### Maximum atomic spin moments for crystals that contain tantalum

This page collects calculated maximum atomic spin moments for 8 crystals that contain tantalum. The calculations used PBE as implemented in SIESTA. The crystal structures were relaxed beforehand with PBEsol. The column for mean atomic mass is taken from the formula of each crystal rather than calculated.

```
crystal               mean atomic mass (u)  max. spin moment of an atom (μB)
Ta5NbFe7 (R3m)                      106.81                             1.446
TaCoCu (Cmcm)                       101.14                             0.846
TaNbCo8Mo2 (P3m1)                    78.10                             0.624
TiTa2CN2 (P-6m2)                     74.97                             0.678
HfTiTa2O8 (Immm)                     59.69                             0.648
Ti2TaCrC2 (P6_3/mmc)                 58.78                             2.547
NaLaTaFeO6 (F-43m)                   49.47                             3.900
TaGaCu4O8 (I-4m2)                    45.20                             0.000
```

In this set, the mean atomic mass does not follow the maximum atomic spin moment in any clear way. At the two ends of the maximum atomic spin moment range are NaLaTaFeO6, with 3.900 μB, and TaGaCu4O8, with 0.000 μB.

Not every crystal listed here is known to be possible to make, and some exist only as calculations.